### Crystals of space group R-3m that contain carbon: density, lattice parameter a and band gap

Using VASP with MS2, the density, lattice parameter a and band gap were calculated for 6 crystals of space group R-3m that contain carbon, and the results are collected below. Mean atomic mass is included as a quantity fixed by the formula, independent of the calculations.

```
crystal	density (g/cm³)	a (Å)	band gap (eV)	mean atomic mass (u)
Ti5C2N3	5.212	3.0185	0.00	31
Hf2CN	13.437	3.2223	0.00	96
Zr2CN	6.936	3.2788	0.00	52
CaCN2	2.292	3.6842	3.71	20
CaAs2C	2.775	4.7816	0.71	50
CaP2C	1.748	4.6061	0.93	29
```

In terms of lattice parameter a, CaAs2C (4.7816 Å) and Ti5C2N3 (3.0185 Å) mark the two ends of the range. Crystals with a larger band gap tend to have a larger lattice parameter a as well. CaCN2 and CaAs2C run against this tendency. The band gap of CaCN2 is larger (3.71 eV against 0.71 eV), yet its lattice parameter a is smaller (3.6842 Å against 4.7816 Å). Of the crystals listed, 3 contain calcium. Their mean lattice parameter a is 4.3573 Å, while that of the others is 3.1732 Å.